Each row holds one of 7 crystals of space group P2_13, together with its elastic constant C44 and volume per atom. The values come from r2SCAN calculations run in VASP.

| crystal | C44 (GPa) | volume per atom (Å³) |
|---|---|---|
| IrSbTe | 77.3 | 22.3 |
| IrSbSe | 77.9 | 20.1 |
| IrSi | 98.2 | 13.3 |
| RuSi | 148.0 | 13.0 |
| RhSi | 102.2 | 12.9 |
| FeSi | 179.0 | 10.7 |
| CoSi | 135.6 | 10.5 |

- The highest elastic constant C44 in the table belongs to FeSi, at 179.0 GPa, and the lowest to IrSbTe, at 77.3 GPa.
- Across the table, a lower elastic constant C44 is mostly found in crystals whose volume per atom is larger.
- Against this tendency, RuSi has a larger volume per atom than RhSi (13.0 Å³ against 12.9 Å³) but a higher elastic constant C44 (148.0 GPa against 102.2 GPa).
- Averaged over the 3 crystals that contain iridium, the elastic constant C44 is 84.5 GPa, against 141.2 GPa for the rest.